Crystals of space group P3m1: density of states near the Fermi level and lattice parameter a

For 11 crystals of space group P3m1 I ran rVV10 calculations in VASP. The table shows the resulting density of states near the Fermi level and lattice parameter a. The mean atomic mass in the table is taken from the formula and is not a calculation result.

| crystal | DOS within 0.2 eV of the Fermi level (states/eV per atom) | a (Å) | mean atomic mass (u) |
|---|---|---|---|
| GaGe2SbTe5 | 0.35 | 4.2787 | 108 |
| NbMoTeSe3 | 0.61 | 3.4875 | 92 |
| ReMoSe3S | 0.61 | 3.3096 | 92 |
| WSnTe2Se2 | 0.38 | 3.6042 | 119 |
| ZrHfNb2N4 | 0.31 | 3.1070 | 64 |
| Cd2FeBr5Cl | 0.41 | 3.9290 | 80 |
| Ga3InSbN3 | 0.14 | 3.2456 | 61 |
| InGe2SbTe5 | 0.34 | 4.3518 | 113 |
| ZrWTe2Se2 | 0.34 | 3.6539 | 115 |
| NbSnTeSe3 | 0.65 | 3.7600 | 96 |
| WSnSe4 | 0.33 | 3.6997 | 103 |

I can't see any clear relation between the density of states near the Fermi level and the lattice parameter a in this table. NbSnTeSe3 has the highest density of states near the Fermi level in the table at 0.65 states/eV per atom, and Ga3InSbN3 has the lowest density of states near the Fermi level at 0.14 states/eV per atom. The mean density of states near the Fermi level is 0.28 states/eV per atom among the 3 crystals that contain antimony, against 0.46 states/eV per atom among those that don't.